**Density, mean nearest-neighbour distance and formation energy of crystals of four elements**

Below are the density, mean nearest-neighbour distance and formation energy of 7 crystals of four elements. The calculations used r2SCAN as implemented in VASP.

| crystal | structure | density (g/cm³) | mean nearest-neighbour distance (Å) | formation energy (eV/atom) |
|---|---|---|---|---|
| Al4SbAs2P | Cmmm | 4.5 | 2.60 | −0.192 |
| Ga2BSbAs2 | I-4m2 | 5.5 | 2.36 | −0.008 |
| ZnCd2Br4F2 | P4/mmm | 4.3 | 2.35 | −1.450 |
| Sr2LaNbO6 | P4/mmm | 5.2 | 2.26 | −2.978 |
| TaNb3C2N2 | I4/mmm | 9.7 | 2.21 | −0.918 |
| K2NaAlF6 | Fm-3m | 3.1 | 2.06 | −3.499 |
| Zn2AlGa3O8 | R-3m | 5.8 | 1.95 | −2.262 |

Crystals with a larger mean nearest-neighbour distance mostly have a higher formation energy as well. The tendency does not hold for Al4SbAs2P and Ga2BSbAs2. Although Al4SbAs2P has a larger mean nearest-neighbour distance (2.60 Å against 2.36 Å), its formation energy of −0.192 eV/atom is lower than the −0.008 eV/atom of Ga2BSbAs2.